We calculated the maximum shift of a host atom and outward shift of the neighbours of 9 palladium vacancies in crystals that contain palladium with PBEsol as implemented in VASP, and the values are collected in the table.

```json
[
  {"crystal": "K2PdH4", "crystal structure": "I4/mmm", "defect": "Pd vacancy, cell of 34 atoms", "max. shift of a host atom (Å)": 1.611, "mean outward shift of neighbours (Å)": 0.72},
  {"crystal": "Cs2PdI6", "crystal structure": "Fm-3m", "defect": "Pd vacancy, cell of 35 atoms", "max. shift of a host atom (Å)": 0.380, "mean outward shift of neighbours (Å)": 0.38},
  {"crystal": "PdTeSe", "crystal structure": "P3m1", "defect": "Pd vacancy, cell of 26 atoms", "max. shift of a host atom (Å)": 0.375, "mean outward shift of neighbours (Å)": 0.24},
  {"crystal": "LaCu4Pd", "crystal structure": "R3m", "defect": "Pd vacancy, cell of 23 atoms", "max. shift of a host atom (Å)": 0.211, "mean outward shift of neighbours (Å)": 0.00},
  {"crystal": "Pd2TeSe3", "crystal structure": "Pc", "defect": "Pd vacancy (next to 4 Se and 2 Te), cell of 23 atoms", "max. shift of a host atom (Å)": 0.117, "mean outward shift of neighbours (Å)": -0.03},
  {"crystal": "ScPd3", "crystal structure": "Cu3Au type", "defect": "Pd vacancy, cell of 31 atoms", "max. shift of a host atom (Å)": 0.048, "mean outward shift of neighbours (Å)": -0.03},
  {"crystal": "CaPdPb", "crystal structure": "P-62m", "defect": "Pd vacancy (next to 3 Ca and 6 Pb), cell of 26 atoms", "max. shift of a host atom (Å)": 0.175, "mean outward shift of neighbours (Å)": -0.04},
  {"crystal": "Cu3Pd", "crystal structure": "P4/mmm", "defect": "Pd vacancy, −2% biaxial strain in the (001) plane, cell of 31 atoms", "max. shift of a host atom (Å)": 0.087, "mean outward shift of neighbours (Å)": -0.06},
  {"crystal": "SrPd2Ge2", "crystal structure": "I4/mmm", "defect": "Pd vacancy, cell of 24 atoms", "max. shift of a host atom (Å)": 0.159, "mean outward shift of neighbours (Å)": -0.13}
]
```

On the whole, the maximum shift of a host atom and the outward shift of the neighbours rose together: crystals whose maximum shift of a host atom was larger mostly also had a larger outward shift of the neighbours. The trend was broken by the Pd vacancy in SrPd2Ge2 and the Pd vacancy in ScPd3: although the maximum shift of a host atom was larger for the Pd vacancy in SrPd2Ge2 (0.159 Å) than for the Pd vacancy in ScPd3 (0.048 Å), the outward shift of the neighbours of the Pd vacancy in SrPd2Ge2 was smaller, at -0.13 Å against -0.03 Å. Among these crystals, the outward shift of the neighbours reached its maximum of 0.72 Å for the Pd vacancy in K2PdH4 and its minimum of -0.13 Å for the Pd vacancy in SrPd2Ge2.